Results for crystals of three elements: volume per atom, net spin moment per atom and formation energy

The table below lists the volume per atom, net spin moment per atom and formation energy of 19 crystals of three elements, calculated with PBE+U in VASP. The mean atomic mass is obtained from the composition and does not depend on the calculations.

| crystal | mean atomic mass (u) | volume per atom (Å³) | net moment per atom (μB) | formation energy (eV/atom) |
|---|---|---|---|---|
| Eu3Ru2Ge3 (Cmcm) | 109.5 | 22.8 | 2.7 | −0.445 |
| Gd2W3Si4 (P2_1/c) | 108.7 | 17.1 | 1.6 | −0.477 |
| EuRe4B4 (P4_2/n) | 104.4 | 13.2 | 0.8 | −0.240 |
| EuCu12Pt (Fm-3c) | 79.3 | 14.6 | 0.0 | −0.076 |
| Gd2Zn6Si3 (P-62m) | 71.9 | 17.8 | 0.0 | −0.368 |
| Hf2NiO5 (Cmcm) | 62.0 | 13.4 | 0.0 | −3.275 |
| EuCo10Si2 (P4/nmm) | 61.3 | 12.3 | 0.4 | −0.155 |
| La3Mn2O7 (Cmcm) | 53.2 | 13.9 | 0.8 | −3.152 |
| Gd6Mg23C (Fm-3m) | 50.5 | 24.3 | 1.5 | −0.083 |
| V2TlO5 (Pmn2_1) | 48.3 | 16.5 | 0.1 | −2.182 |
| Ni2Ag2F7 (C2/m) | 42.4 | 13.1 | 0.2 | −1.885 |
| Rb3Fe2F7 (I4/mmm) | 41.8 | 17.0 | 0.0 | −2.826 |
| CrCu5F8 (R-3m) | 37.3 | 14.0 | 0.2 | −1.669 |
| ZnFe2O4 (spinel) | 34.4 | 11.1 | 0.0 | −1.752 |
| Cr2GeO5 (Cmc2_1) | 32.1 | 12.6 | 0.8 | −2.093 |
| Mn2Cr3O8 (P6_3mc) | 30.3 | 10.9 | 1.2 | −2.110 |
| TiFe2O5 (Cmcm) | 29.9 | 11.8 | 0.0 | −2.359 |
| VOF (P2_1) | 28.6 | 11.6 | 0.7 | −2.850 |
| Li8MnO6 (R-3) | 13.8 | 8.3 | 0.2 | −2.108 |

A larger volume per atom mostly goes together with a higher mean atomic mass in this table. One departure from the trend concerns Gd6Mg23C and EuRe4B4. With a volume per atom of 24.3 Å³, Gd6Mg23C lies above EuRe4B4 at 13.2 Å³, but its mean atomic mass, 50.5 u, is lower than that of EuRe4B4, 104.4 u.

Another exception is found for CrCu5F8 and EuCo10Si2. Although CrCu5F8 has the larger volume per atom, at 14.0 Å³ against 12.3 Å³, its mean atomic mass of 37.3 u is lower than the 61.3 u obtained for EuCo10Si2. For the 3 crystals that contain gadolinium, the volume per atom averages 19.7 Å³. The corresponding figure for the other crystals is 13.6 Å³.